## Formation energy and elastic constant C12 of crystals that contain tungsten

This table covers formation energy and elastic constant C12 for 15 crystals that contain tungsten. The numbers come from calculations. They were run in VASP with rev-vdW-DF2.

| crystal | structure | formation energy (eV/atom) | C12 (GPa) |
|---|---|---|---|
| TaWTe4 | P-6m2 | −0.1629 | 33 |
| WSnSe4 | P-6m2 | −0.2118 | 27 |
| WMo3Te6Se2 | P-6m2 | −0.2921 | 31 |
| W3MoTe3Se5 | P3m1 | −0.3784 | 34 |
| WTeS | P6_3mc | −0.4503 | 35 |
| CrWSe4 | P-6m2 | −0.5122 | 42 |
| WSe2 | R3m | −0.5491 | 39 |
| WMoSe4 | P-6m2 | −0.6168 | 40 |
| WSeS | P3m1 | −0.7493 | 0 |
| WMoSe2S2 | P3m1 | −0.7978 | 46 |
| NbWSe2S2 | P3m1 | −0.8848 | 51 |
| WS2 | R3m | −0.9682 | 55 |
| WS2 | P6_3/mmc | −0.9689 | 54 |
| WMo3S8 | P-6m2 | −1.0217 | 55 |
| WMoO4 | P-6m2 | −2.0744 | 173 |

Among these crystals, WMoO4 has the highest elastic constant C12. WSeS has the lowest one. Compare the elastic constant C12 with the formation energy. Crystals with a higher elastic constant C12 mostly have a lower formation energy. This is a tendency, not a rule.

Not every pair fits. W3MoTe3Se5 has the higher elastic constant C12, 34 GPa compared with 0 GPa for WSeS. Its formation energy, −0.3784 eV/atom, is higher than the −0.7493 eV/atom of WSeS. Split the table into two groups. The 9 crystals that contain selenium have a mean elastic constant C12 of 34 GPa. The rest average 68 GPa.